**Data set on crystals that contain barium: density and mean nearest-neighbour distance**

In the table, 13 crystals that contain barium are listed together with their density and mean nearest-neighbour distance, obtained from PBEsol calculations performed in GPAW 26.7.0. Mean atomic masses were derived from the formulas and are not outputs of the calculations.

```
crystal      structure  density (g/cm³)  mean nearest-neighbour distance (Å)  mean atomic mass (u)
BaAlGe          I4_1md             4.81                                2.840                  79.0
Ba2MgI2Cl4      I4/mmm             3.55                                2.670                  77.2
Ba2ZnGe2O7     P-42_1m             5.09                                1.937                  49.8
BaSiGe          I4_1md             5.06                                2.713                  79.3
BaAl9FeNi        P-6m2             3.84                                2.517                  41.2
BaSrTiSnO6         I-4             6.26                                2.127                  48.8
BaPb3       Cu3Au type             9.94                                3.553                 189.7
BaAu2Sn2        P4/nmm             9.97                                2.928                 153.7
Ba2ZrTaO6       P4/mmm             7.58                                2.220                  64.3
BaPd2SeC          P4mm             7.78                                2.465                  88.2
BaPd2BiAs         P4mm             8.75                                2.767                 126.8
Ba2SrTi3O9          Pm             5.77                                2.073                  43.3
Ba3LaBi2          Immm             6.59                                3.522                 161.5
```

Of the crystals listed, BaPb3 has the largest mean nearest-neighbour distance, 3.553 Å, and Ba2ZnGe2O7 has the smallest mean nearest-neighbour distance, 1.937 Å. The mean atomic masses roughly follow the mean nearest-neighbour distances, with the higher mean atomic masses found mostly among the crystals of larger mean nearest-neighbour distance. This does not hold for BaAl9FeNi compared with Ba2ZnGe2O7. With a larger mean nearest-neighbour distance, 2.517 Å versus 1.937 Å, BaAl9FeNi nonetheless has a lower mean atomic mass, 41.2 u versus 49.8 u. Similarly, the results for BaAlGe and BaPd2SeC do not fit the tendency. With 2.840 Å and 2.465 Å, respectively, the mean nearest-neighbour distance is larger for BaAlGe, but the mean atomic mass of BaAlGe, 79.0 u, is lower than that of BaPd2SeC, 88.2 u.